Mean nearest-neighbour distance, elastic constant C11 and bulk modulus for a set of crystals that contain antimony

Here you will find 7 crystals that contain antimony, each with its mean nearest-neighbour distance, elastic constant C11 and bulk modulus. None of these values are measured. They come from SevenNet-l3i5 calculations run in SevenNet.

```
crystal      structure  mean nearest-neighbour distance (Å)  C11 (GPa)  bulk modulus (GPa)
Mg14AgSb         P-6m2                               3.1070       54.5                  41
YSb          rock salt                               3.1069      144.7                  61
Cd3Sb2           Pn-3m                               2.9860       38.9                  33
GeSb2Te2Se2       R-3m                               2.9021       66.7                  49
Ga6Sb3As2P        P31m                               2.4883       80.0                  48
AlB6Sb7             R3                               2.3276      140.9                  75
K2NbSbO6         Fm-3m                               2.1824      360.1                 168
```

As a rule, the elastic constant C11 is higher where the bulk modulus is higher. This is a tendency, not a strict law. GeSb2Te2Se2 and Ga6Sb3As2P go against this tendency. GeSb2Te2Se2 has the higher bulk modulus of the two (49 GPa against 48 GPa), yet its elastic constant C11 (66.7 GPa) is lower than that of Ga6Sb3As2P (80.0 GPa). K2NbSbO6 has the highest elastic constant C11 in the table, at 360.1 GPa. The lowest elastic constant C11 belongs to Cd3Sb2, at 38.9 GPa.